## Density of states near the Fermi level and volume per atom of crystals that contain gallium

Below are 9 crystals that contain gallium with their density of states near the Fermi level and volume per atom. All values were calculated with PBEsol using GPAW.

| crystal | DOS within 0.2 eV of the Fermi level (states/eV per atom) | volume per atom (Å³) |
|---|---|---|
| Ga2SbAs (R3m) | 0.02 | 25.8 |
| Ga3Sb2As (P3m1) | 0.03 | 26.7 |
| LiAlGa (P6_3/mmc) | 0.34 | 16.9 |
| Al3Ga3Cd2 (P-4m2) | 0.37 | 18.4 |
| BaGa4Sn (P3m1) | 0.39 | 23.5 |
| AlGaW6 (Pm-3) | 0.39 | 15.2 |
| Al5Ga (C2/m) | 0.40 | 16.4 |
| GaInAs2 (R-3m) | 0.53 | 20.6 |
| Cr3Ga2Mo3 (R32) | 0.62 | 13.4 |

- Of all the entries, Cr3Ga2Mo3 has the highest density of states near the Fermi level, at 0.62 states/eV per atom. The lowest density of states near the Fermi level, 0.02 states/eV per atom, is found for Ga2SbAs.
- As a tendency, a higher density of states near the Fermi level goes with a smaller volume per atom.
- Compare BaGa4Sn with LiAlGa: the density of states near the Fermi level is 0.39 states/eV per atom against 0.34 states/eV per atom, so higher for BaGa4Sn, while the volume per atom of BaGa4Sn is larger, 23.5 Å³ against 16.9 Å³.
- Averaged over the 3 crystals that contain arsenic, the density of states near the Fermi level is 0.19 states/eV per atom. The remaining crystals average 0.42 states/eV per atom.